For 8 films with (110) faces, we calculated the work function and density of states near the Fermi level with RPBE, using VASP. The results are collected in the table that follows. These calculations start from structures that had already been relaxed, using PBEsol rather than the method applied here.

\begin{tabular}{lrrrr}
\hline
crystal & crystal structure & film & work function (eV) & DOS within 0.2 eV of the Fermi level (states/eV per atom) \\
\hline
Al2CoIr(110) & Heusler & 4.1 Å & 4.695 & 1.14 \\
FeNi(110) & P4/mmm & 3.5 Å & 4.453 & 0.97 \\
TaC(110) & rock salt & 11.0 Å & 3.893 & 0.36 \\
Mg2CdAu(110) & Heusler & 4.7 Å & 3.763 & 0.38 \\
ScVAl2(110) & Pmmm & 4.6 Å & 3.753 & 0.89 \\
ScN(110) & rock salt & 14.2 Å & 3.006 & 0.05 \\
ZrTiS2(110) & P4mm & 7.4 Å & 2.979 & 0.74 \\
LaAu(110) & CsCl type & 5.3 Å & 2.571 & 1.18 \\
\hline
\end{tabular}

Of all the crystals in the table, LaAu(110) has the highest density of states near the Fermi level, at 1.18 states/eV per atom, and ScN(110) has the lowest, at 0.05 states/eV per atom. In this table, the work function and the density of states near the Fermi level show no clear relation to each other. The crystals Mg2CdAu(110) and ScVAl2(110) have nearly the same work function, 3.763 eV and 3.753 eV, yet their density of states near the Fermi level differs clearly: 0.38 states/eV per atom against 0.89 states/eV per atom.